## Results for films with (11-20) faces: surface energy and band gap

Listed here are surface energy and band gap for 10 films with (11-20) faces. The values were obtained from calculations with LDA in VASP 6.6.1.

```
crystal,crystal structure,film,surface energy (J/m²),band gap (eV)
TiWC2(11-20),R-3m,7.6 Å,3.6,0.0
TiTa3C3(11-20),R3m,6.1 Å,3.9,0.0
Ga3AsP2(11-20),P3m1,5.8 Å,1.0,0.2
SrAgAs(11-20),P6_3/mmc,8.9 Å,1.0,0.2
ScInCu2O4(11-20),P-3m1,6.4 Å,1.1,0.7
Ba2PCl(11-20),R-3m,4.6 Å,0.6,1.2
AlB3As2P2(11-20),R3m,3.4 Å,1.0,1.3
ZnCdSe2(11-20),R3m,6.1 Å,0.5,1.6
ZnS(11-20),R3m,7.5 Å,0.6,2.6
Zn4SeS3(11-20),P3m1,3.8 Å,0.5,3.0
```

Averaged over the 3 crystals that contain zinc, the surface energy is 0.5 J/m². The remaining crystals average 1.7 J/m². In general, the surface energy is lower where the band gap is larger. Not all crystals follow this pattern. For ScInCu2O4(11-20), the band gap is 0.7 eV and thus larger than the 0.2 eV of Ga3AsP2(11-20), while the surface energy of ScInCu2O4(11-20) (1.1 J/m²) is higher than that of Ga3AsP2(11-20) (1.0 J/m²).